For 8 crystals that contain germanium we calculated the band gaps with rSCAN in VASP. The values are set out in the following table. Structural relaxation was carried out separately, with PBEsol, prior to these calculations. The mean atomic mass is derived from the formula, not from the calculations.

| crystal | structure | mean atomic mass (u) | band gap (eV) |
|---|---|---|---|
| SiGeO4 | P-42_1m | 27 | 3.715 |
| TiGe3O8 | P-43m | 33 | 1.455 |
| Si7Ge | Amm2 | 34 | 0.704 |
| GeO2 | P6_3/mmc | 35 | 3.249 |
| SiGe | Pmma | 50 | 0.587 |
| Ti3Co3SiGe2 | P-62m | 55 | 0.000 |
| Ge4TeSe2S5 | Cm | 61 | 0.000 |
| Ge2Sn | antifluorite | 88 | 0.000 |

A higher mean atomic mass tends to go with a smaller band gap, although not in every case. GeO2 and TiGe3O8 are an exception: the mean atomic mass of GeO2 is higher (35 u against 33 u), but its band gap of 3.249 eV is larger than that of TiGe3O8 (1.455 eV).